# Results for films with (11-20) faces that contain phosphorus: mean nearest-neighbour distance, band gap and surface energy

This entry records mean nearest-neighbour distance, band gap and surface energy of 10 films with (11-20) faces that contain phosphorus. The values were calculated with PBEsol, using the unnamed plane-wave code.

```
crystal             crystal structure    film  mean nearest-neighbour distance (Å)  band gap (eV)  surface energy (J/m²)
BaAgP(11-20)                 P6_3/mmc  11.1 Å                               2.7215          0.277                  0.866
In5Sb2P3(11-20)                   R3m   4.3 Å                               2.5763          1.428                  0.415
AlIn4Sb2P3(11-20)                 R3m   8.6 Å                               2.5328          1.010                  0.536
EuZn2P2(11-20)                  P-3m1   8.0 Å                               2.4720          0.000                  0.906
Ga2In3As2P3(11-20)                R3m   6.1 Å                               2.4688          0.399                  0.682
MoP(11-20)                    WC type   9.6 Å                               2.4041          0.000                  2.747
Ga3As2P(11-20)                   P3m1   7.9 Å                               2.3828          0.973                  0.721
Al2Ga3SbP4(11-20)                 R3m   3.9 Å                               2.3241          1.754                  0.619
Ni2AsP(11-20)                   P-6m2   3.5 Å                               2.2155          0.000                  0.819
AlGaPN(11-20)                     R3m   8.6 Å                               1.9380          0.257                  0.448
```

At the top of the range in surface energy stood MoP(11-20) with 2.747 J/m², and at the bottom In5Sb2P3(11-20) with 0.415 J/m². A tendency showed between surface energy and band gap: as one rose, the other mostly fell. Against this tendency, Ga3As2P(11-20) had a higher surface energy than AlGaPN(11-20) (0.721 J/m² and 0.448 J/m²) but a larger band gap (0.973 eV and 0.257 eV).